The table covers 16 crystals that contain phosphorus. Each row gives the Debye temperature, formation energy and elastic constant C33 as calculated with PET-OMat-S in UPET.

```
crystal     structure  elastic Debye temperature (K)  formation energy (eV/atom)  C33 (GPa)
Ru4GeP           P4mm                         407.32                     −0.1080        491
TaVMoP3          P3m1                         528.70                     −0.7845        407
Nb2BP        P6_3/mmc                         618.66                     −0.8028        394
AlBPN            P3m1                         857.87                     −0.7740        383
Ti2PN          P4/mmm                         638.04                     −1.0272        376
Ga6PN5           P3m1                         541.04                     −0.3720        297
MnNiP2          P-3m1                         515.06                     −0.4802        295
Ta2NbP3         P-3m1                         366.60                     −0.4720        234
Al2BAs2P         P3m1                         467.96                     −0.2062        192
AlGa2In3P6       P31m                         349.97                     −0.3260        146
ZnPtP2            R3m                         148.88                     −0.1559        109
AlInP2          P-4m2                         374.59                     −0.4200        102
Al4SbAs2P       P-42m                         368.66                     −0.3956         98
In5Sb2As2P        R3m                         211.15                     −0.1510         83
HgPSe2           R-3m                         163.78                      0.0780         78
Cu3PS3            R3c                         282.31                     −0.1432         51
```

Ti2PN sits at the low end with a formation energy of −1.0272 eV/atom, and HgPSe2 at the high end with 0.0780 eV/atom. The Debye temperature and the formation energy tend to move in opposite directions in this table. Ru4GeP has a higher Debye temperature than AlGa2In3P6 (407.32 K vs. 349.97 K), yet the formation energy of Ru4GeP is higher: −0.1080 eV/atom vs. −0.3260 eV/atom. A further exception is Al2BAs2P compared with Ta2NbP3. Its Debye temperature is higher (467.96 K vs. 366.60 K), while its formation energy is higher (−0.2062 eV/atom vs. −0.4720 eV/atom). The 3 crystals that contain nitrogen have a mean formation energy of −0.7244 eV/atom, against −0.3360 eV/atom for the rest.